### Table of gap between filled and empty levels, outward shift of the neighbours and defect formation energy for point defects in crystals that contain silicon

The table below lists the gap between filled and empty levels, outward shift of the neighbours and defect formation energy of 18 point defects in crystals that contain silicon, all calculated with PBEsol in Quantum ESPRESSO.

```
crystal     crystal structure                                                defect  gap between filled and empty levels (eV)  mean outward shift of neighbours (Å)  defect formation energy (eV)
RuSi                    P2_13                          Ru vacancy, cell of 31 atoms                                       0.0                                -0.065                          0.25
Ru4SiGe3                   R3                          Si vacancy, cell of 31 atoms                                       0.0                                 0.031                          3.23
Si2Ge3SnN8                 Pm             N vacancy (site 1 of 8), cell of 27 atoms                                       0.0                                -0.108                          3.99
Si2GeN4                    Pm             N vacancy (site 8 of 8), cell of 27 atoms                                       0.0                                -0.061                          4.48
Ti2Pt2SiGe                R3m            Ti vacancy (site 1 of 2), cell of 23 atoms                                       0.0                                 0.011                          4.51
Si3N4                    P31c            Si vacancy (site 2 of 2), cell of 27 atoms                                       0.0                                 0.363                          8.44
WMo2Si6                  C222                          Mo vacancy, cell of 35 atoms                                       0.0                                -0.072                          3.07
Si2Ge                    P3m1            Ge vacancy (site 2 of 2), cell of 23 atoms                                       0.0                                -0.609                          2.55
Si5Ge2                   R-3m  Ge vacancy (next to 1 Ge and 3 Si), cell of 41 atoms                                       0.0                                -0.387                          3.14
Si11Ge3                   R3m           Si vacancy (site 5 of 11), cell of 41 atoms                                       0.0                                -0.536                          3.06
Si5GeSn2                 Pmm2                   Si-on-Ge antisite, cell of 32 atoms                                       0.1                                -0.036                          0.05
Si2GeSn                 P-4m2                   Si-on-Sn antisite, cell of 32 atoms                                       0.1                                -0.175                         -0.27
Si5GeN8                   I-4   N vacancy (next to 1 Ge and 2 Si), cell of 27 atoms                                       0.2                                -0.093                          4.30
SiC                    P6_3mc      Si-on-C antisite (site 2 of 2), cell of 32 atoms                                       0.4                                 0.219                          4.22
Si5SnC6                  P31m      C-on-Si antisite (site 2 of 2), cell of 36 atoms                                       2.2                                -0.222                          3.20
Si3Ge3N8                   C2     Ge-on-Si antisite (site 2 of 2), cell of 28 atoms                                       2.9                                 0.090                          2.32
Na2SiO3                Cmc2_1             O vacancy (4-fold site), cell of 35 atoms                                       3.4                                -0.224                          5.80
SiO2                       C2             O vacancy (site 4 of 5), cell of 35 atoms                                       4.7                                -0.277                          5.82
```

The Si vacancy in Si3N4 has the largest outward shift of the neighbours here, 0.363 Å, while the Ge vacancy in Si2Ge has the smallest outward shift of the neighbours, -0.609 Å. In this table the defect formation energy and the outward shift of the neighbours are not related in any clear way. Each defect is neutral, and its energy is computed for atoms exchanged with the pure elements.